# Screening point defects in crystals that contain zinc by change in volume per atom and distance to the site's neighbours

The change in volume per atom and distance to the site's neighbours shown below for 14 point defects in crystals that contain zinc were calculated with PET-OMAD-S, with every run done in UPET.

| crystal | crystal structure | defect | change in volume (%) | mean distance to neighbours (Å) |
|---|---|---|---|---|
| Zn3P2 | P4_2/nmc | Ga-doped, cell of 40 atoms | 0.19 | 2.4196 |
| Mg3Zn2O5 | I4/mmm | Cd-doped, cell of 50 atoms | 1.71 | 2.2508 |
| Zn2Be3Cd2Te7 | R3m | 4.76% As | -1.15 | 2.3438 |
| MgZnO2 | R-3m | Ga-doped, cell of 28 atoms | 0.84 | 2.0617 |
| Zn2TeSe | P-4m2 | Cd-doped, cell of 32 atoms | 1.35 | 2.6927 |
| ZnTe | I-4m2 | 6.25% I, −1.2% biaxial strain in the (001) plane | 0.67 | 2.8397 |
| Mg2ZnO3 | P-3m1 | Li-doped, +1.2% biaxial strain in the (0001) plane, cell of 24 atoms | -0.56 | 2.1406 |
| Zn5TeSe4 | R3m | Bi-doped, cell of 30 atoms | 3.94 | 2.8133 |
| TiZnIr2 | Heusler | 12.5% W | 0.58 | 2.6151 |
| Mg2Zn2Hg3Te7 | Cm | 14.3% Sb | -0.64 | 2.7304 |
| ZnHg3Te4 | P-43m | 8.33% Al | -0.60 | 2.6565 |
| Zn2Al5 | C2/m | 6.67% Ge | 0.57 | 2.8329 |
| ZnCuS2 | P-4m2 | 12.5% In | 1.84 | 2.4602 |
| Zn2HgS3 | P3m1 | P-doped, cell of 36 atoms | 0.01 | 2.3818 |

The change in volume per atom ranges from -1.15 % for Zn2Be3Cd2Te7 with 4.76% As to 3.94 % for Bi-doped Zn5TeSe4. The change in volume per atom and the distance to the site's neighbours appear to vary independently here. If we split the table into crystals that contain mercury and those that do not, the 3 in the first group have a mean change in volume per atom of -0.41 % and the rest a mean of 0.91 %.